The maximum gap near the Fermi level, defect formation energy and maximum shift of a host atom of sulfur interstitials

For 7 sulfur interstitials, the maximum gap near the Fermi level, defect formation energy and maximum shift of a host atom were calculated with LDA using CP2K and are given below.

| crystal | crystal structure | defect | max. gap near the Fermi level (eV) | defect formation energy (eV) | max. shift of a host atom (Å) |
|---|---|---|---|---|---|
| MgZn2S3 | P3m1 | S interstitial, cell of 25 atoms | 1.888 | 1.813 | 0.94 |
| Sb4Se3S3 | Pm | S interstitial, cell of 41 atoms | 0.727 | 0.713 | 1.00 |
| CuBiSCl2 | Cmcm | S interstitial, cell of 31 atoms | 0.667 | 1.034 | 1.10 |
| TiSnS4 | P3m1 | S interstitial, cell of 25 atoms | 0.394 | 0.544 | 1.09 |
| SnS2 | CdI2 type | S interstitial, +1% biaxial strain in the (0001) plane, cell of 28 atoms | 0.360 | 2.063 | 0.52 |
| CdHg2S3 | P3m1 | S interstitial, cell of 25 atoms | 0.317 | 1.295 | 0.95 |
| Sn2SeS3 | C2/m | S interstitial, cell of 25 atoms | 0.246 | 1.258 | 1.47 |

The S interstitial in Sn2SeS3 has the largest maximum shift of a host atom in the table at 1.47 Å, while the S interstitial in SnS2 has the smallest at 0.52 Å. In most cases, the defect formation energy is lower where the maximum shift of a host atom is larger. The trend does not hold for the S interstitial in Sn2SeS3 and the S interstitial in Sb4Se3S3. Although the maximum shift of a host atom of the S interstitial in Sn2SeS3 is larger (1.47 Å versus 1.00 Å), its defect formation energy, 1.258 eV, is higher than that of the S interstitial in Sb4Se3S3, 0.713 eV.

The defects considered carry no charge. Their energies are given for atoms exchanged with the pure elements.